**Crystals that contain oxygen: calculated volume per atom and net spin moment per atom**

Calculations with VASP at the PBE+U level supply the volume per atom and net spin moment per atom of the 12 crystals that contain oxygen assembled in the table.

```
crystal             volume per atom (Å³)  net moment per atom (μB)
Li4ScCo3O8 (R-3m)                    8.7                      0.00
NiCuWO4 (Cmcm)                      11.9                      0.00
MnFe2As2O10 (Fddd)                  12.0                      0.87
ScZn3CrO6 (R3m)                     12.1                      0.27
Na2Cr2SnO6 (C2/m)                   12.4                      0.55
VMnP2O8 (P2_1/m)                    12.5                      0.50
KV2MnO7 (P2/c)                      12.9                      0.36
EuTa2Nb4O16 (Amm2)                  13.4                      0.30
Na6Fe5Ag2O10 (P1)                   14.2                      0.09
Fe2SnBi3O8 (Ama2)                   16.7                      0.07
K2V2FeO7 (P-42_1m)                  18.0                      0.33
K6CoGe2O8 (P-1)                     19.0                      0.18
```

Li4ScCo3O8 has the smallest volume per atom in the table, 8.7 Å³, whereas that of K6CoGe2O8, 19.0 Å³, is the largest. Knowing the volume per atom of a crystal in this set says little about its net spin moment per atom, since the two vary without any evident pattern. With almost matching volumes per atom of 12.0 Å³ and 12.1 Å³, MnFe2As2O10 and ScZn3CrO6 nonetheless differ distinctly in net spin moment per atom (0.87 μB versus 0.27 μB). Those 3 crystals in the table that contain potassium show a mean volume per atom of 16.6 Å³, the rest one of 12.7 Å³. Whether all of these crystals can be made is not something calculations of this kind can settle, and some of them exist only on paper.